# Crystals that contain lithium: band gap, density and volume per atom

Each row is one of 8 crystals that contain lithium. The columns hold band gap, density and volume per atom. The values come from BLYP calculations run in SIESTA.

<table>
<tr><th>crystal</th><th>band gap (eV)</th><th>density (g/cm³)</th><th>volume per atom (Å³)</th></tr>
<tr><td>LiScO2 (I4_1/amd)</td><td>3.919</td><td>3.2</td><td>10.78</td></tr>
<tr><td>Li3VO4 (Pmn2_1)</td><td>3.837</td><td>2.5</td><td>11.35</td></tr>
<tr><td>Li3AsO4 (Pmn2_1)</td><td>3.761</td><td>2.9</td><td>11.38</td></tr>
<tr><td>LiTaO3 (P4/mbm)</td><td>2.253</td><td>6.6</td><td>11.88</td></tr>
<tr><td>Ca3LiMgB3N6 (R-3m)</td><td>2.052</td><td>2.5</td><td>12.70</td></tr>
<tr><td>LiMg (CsCl type)</td><td>0.000</td><td>1.3</td><td>20.46</td></tr>
<tr><td>BaLi (CsCl type)</td><td>0.000</td><td>2.8</td><td>42.08</td></tr>
<tr><td>Li3Ag (Fm-3m)</td><td>0.000</td><td>3.2</td><td>16.92</td></tr>
</table>

A larger volume per atom tends to go with a smaller band gap. The mean volume per atom is 11.35 Å³ for the 4 crystals that contain oxygen. For the remaining crystals it is 23.04 Å³.